# Crystals of space group P4/nmm that contain carbon compared by formation energy and lattice parameter a

Values: formation energy and lattice parameter a of 7 crystals of space group P4/nmm that contain carbon, obtained from SevenNet-l3i5 calculations run in SevenNet 0.13.0.

```
crystal  formation energy (eV/atom)  a (Å)
CaGaC                         0.263   3.72
NbCrC                        −0.343   3.14
ZrVC2                        −0.501   3.18
ZrNbC2                       −0.697   3.27
ZrTaC2                       −0.763   3.26
ZrTiC2                       −0.804   3.22
ZrHfC2                       −0.933   3.31
```

The formation energy does not follow the lattice parameter a in any clear way here. Of all entries, CaGaC has the largest lattice parameter a, at 3.72 Å, while NbCrC has the smallest, at 3.14 Å.